For 6 aluminium-doped crystals that contain nitrogen, substitution energy and gap between filled and empty levels were calculated with the unnamed code at the PBE level, and the results are collected below.

| crystal | crystal structure | defect | substitution energy (eV) | gap between filled and empty levels (eV) |
|---|---|---|---|---|
| BN | zinc blende | Al-doped, cell of 54 atoms | 2.552 | 4.286 |
| Si5GeN8 | I-4 | Al-doped, cell of 56 atoms | 0.751 | 0.000 |
| GaInAsN | I2_12_12_1 | Al-doped, cell of 32 atoms | −1.170 | 0.000 |
| Si3Ge3N8 | Cc | Al-doped, cell of 28 atoms | −1.222 | 0.000 |
| YGa2N3 | P3m1 | Al-doped, cell of 24 atoms | −1.622 | 1.315 |
| Sc3InN4 | C2/m | Al-doped, cell of 48 atoms | −2.452 | 0.782 |

Across these crystals, gap between filled and empty levels does not follow substitution energy in any obvious way. In these results, defects are neutral and energies refer to atoms exchanged with the pure elements.